Crystals that contain iridium, formation energy and volume per atom

Calculated formation energy and volume per atom for 15 crystals that contain iridium (SevenNet-l3i5, SevenNet 0.13.0). The mean atomic mass is not a calculated result but follows from the formula.

| crystal | mean atomic mass (u) | formation energy (eV/atom) | volume per atom (Å³) |
|---|---|---|---|
| Li4IrRuO6 (C2) | 34.75 | −1.44 | 9.3 |
| Ir3RuO8 (Immm) | 67.14 | −0.85 | 10.9 |
| Ni3Ir (Cu3Au type) | 92.07 | 0.05 | 11.6 |
| Ca2Ir2SO5 (Cm) | 57.67 | −1.44 | 12.7 |
| NiIr (R-3m) | 125.46 | 0.02 | 12.9 |
| LuYIr6BC3 (P-6m2) | 122.00 | −0.08 | 13.2 |
| LuYIr6B2C2 (P-6m2) | 121.90 | −0.29 | 13.3 |
| LuYIr6B3C (P-6m2) | 121.80 | −0.48 | 13.4 |
| KYIrO4 (I4mm) | 54.89 | −1.76 | 13.6 |
| Co2PtIr2Ru (Pm) | 133.08 | 0.03 | 13.6 |
| Ir8Si7Ge (R3) | 112.94 | −0.55 | 13.7 |
| Ir3Si (Cu3Au type) | 151.19 | −0.21 | 14.0 |
| Ir4W (I4/m) | 190.54 | −0.25 | 14.8 |
| Al7Co4Ir (Pmmm) | 51.40 | −0.42 | 14.9 |
| PdPt2IrSi4 (Pm) | 100.14 | −0.66 | 15.2 |

On the whole, crystals with a higher mean atomic mass also have a higher formation energy, though not without exception. The trend fails for Ir4W and Ni3Ir. Although the mean atomic mass of Ir4W is higher (190.54 u, against 92.07 u), its formation energy is lower, at −0.25 eV/atom against 0.05 eV/atom.